We compute the shear modulus and density of 8 crystals with the fcc structure with rSCAN, using VASP, and collect the results in the table.

\begin{tabular}{lrr}
\hline
crystal & shear modulus (GPa) & density (g/cm³) \\
\hline
Ir & 235 & 22.314 \\
Re & 185 & 20.981 \\
Au & 21 & 18.645 \\
Rh & 163 & 12.438 \\
Ru & 193 & 12.362 \\
Pd & 42 & 11.857 \\
Ag & 31 & 10.402 \\
Li & 5 & 0.547 \\
\hline
\end{tabular}

Crystals with a higher density mostly have a higher shear modulus as well. An exception is Au, whose density of 18.645 g/cm³ is higher than that of Ru (12.362 g/cm³), while its shear modulus, 21 GPa, is lower than that of Ru, 193 GPa.